For 8 crystals that contain lithium, the Debye temperature, bulk modulus and mean nearest-neighbour distance given below were obtained from CHGNet 0.3.0 calculations performed in the chgnet package. Unlike the other quantities, the mean atomic mass is obtained from the formula rather than from the calculations.

```
crystal                elastic Debye temperature (K)  bulk modulus (GPa)  mean nearest-neighbour distance (Å)  mean atomic mass (u)
NaLiMg2V2O8 (Amm2)                            416.27                72.1                                1.840                    22
Li2TiTeO6 (Pmm2)                              491.22                91.7                                1.885                    29
Li4MnFe3As4O16 (Pm)                           343.25                61.9                                1.842                    29
LiFeAsO4 (Pnma)                               331.26                58.6                                1.839                    29
LiNbO3 (R3c)                                  465.80                92.1                                1.945                    30
LiCrS2 (P-3m1)                                369.31                60.6                                2.474                    31
LiZnAs (half-Heusler)                         150.69                43.7                                2.588                    49
LiPb (CsCl type)                               87.42                31.7                                3.083                   107
```

With 491.22 K, Li2TiTeO6 shows the highest Debye temperature of the crystals listed, whereas LiPb shows the lowest Debye temperature, 87.42 K. Across the table, bulk modulus and Debye temperature tend to increase together: crystals with a higher bulk modulus mostly have a higher Debye temperature.

Li4MnFe3As4O16 and LiCrS2 depart from this tendency. Li4MnFe3As4O16 has the higher bulk modulus (61.9 GPa against 60.6 GPa), yet its Debye temperature (343.25 K) is lower than that of LiCrS2 (369.31 K). A mean Debye temperature of 409.56 K is found for the 5 crystals that contain oxygen, against 202.47 K for the rest.